### Films that contain cadmium: mean nearest-neighbour distance and surface energy

The table below lists mean nearest-neighbour distance and surface energy for 8 films that contain cadmium. All values are calculated, using MACE-MPA-0 in MACE.

```
crystal            crystal structure    film  mean nearest-neighbour distance (Å)  surface energy (J/m²)
MgZnCdTe3(11-20)                P3m1   6.8 Å                                 2.72                   0.22
CdS(110)                 zinc blende  12.6 Å                                 2.53                   0.32
ZnCd2Se2S(100)                 I-4m2  10.5 Å                                 2.51                   0.30
Zn2CdSe2S(010)                    Cm   8.1 Å                                 2.40                   0.28
Zn2CdO3(110)                  I4/mmm   6.7 Å                                 2.14                   0.42
MgZn3Cd2O6(10-10)               P31m  15.3 Å                                 2.01                   0.69
MgCd2O3(11-20)                  P3m1   3.4 Å                                 1.99                   0.64
AlInCdO4(11-20)                  R3m   5.0 Å                                 1.96                   0.91
```

Crystals with a larger mean nearest-neighbour distance mostly have a lower surface energy. It's a tendency, not a rule. The trend breaks for CdS(110) and Zn2CdSe2S(010). Their mean nearest-neighbour distances are 2.53 Å and 2.40 Å, their surface energies 0.32 J/m² and 0.28 J/m². So CdS(110) has the larger mean nearest-neighbour distance but a higher surface energy. The 4 crystals that contain oxygen have a mean surface energy of 0.67 J/m². The others average 0.28 J/m². Of all these crystals, AlInCdO4(11-20) has the highest surface energy and MgZnCdTe3(11-20) the lowest. The values are 0.91 J/m² and 0.22 J/m².